**A table of surface energy and mean nearest-neighbour distance for films that contain aluminium**

Here are 12 films that contain aluminium, each with its surface energy and mean nearest-neighbour distance as calculated with EAM in LAMMPS 22 Jul 2025.

```
crystal        crystal structure    film  surface energy (J/m²)  mean nearest-neighbour distance (Å)
AlCo(110)              CsCl type  16.2 Å                   2.84                                2.408
Al3Ni(010)                  Pnma   3.7 Å                   1.50                                2.423
AlFeCo2(110)              P4/mmm   4.0 Å                   1.66                                2.459
AlCu(001)                   Pmmn   5.2 Å                   1.20                                2.511
AlCoAg(11-20)               P3m1   5.6 Å                   1.30                                2.545
Al3Cu(010)                  C2/m   8.4 Å                   1.26                                2.683
TaAl(11-20)                 R-3m   8.8 Å                   1.61                                2.753
TaAl3(100)                I4/mmm   3.9 Å                   1.14                                2.783
Al3Ag(010)                  R-3m   8.7 Å                   1.08                                2.790
AlAg(10-10)                P-3m1  10.3 Å                   0.99                                2.807
Al5Ag(100)                  C2/m  21.2 Å                   0.98                                2.837
ZrAl3(100)                I4/mmm  10.0 Å                   1.03                                2.899
```

The range of mean nearest-neighbour distance runs from 2.408 Å for AlCo(110) up to 2.899 Å for ZrAl3(100). Where the mean nearest-neighbour distance is larger, the surface energy is usually lower. Compare TaAl(11-20) and AlCu(001). The mean nearest-neighbour distance is 2.753 Å for TaAl(11-20) and 2.511 Å for AlCu(001), so TaAl(11-20) has the larger mean nearest-neighbour distance. Still, its surface energy of 1.61 J/m² is higher than the 1.20 J/m² of AlCu(001).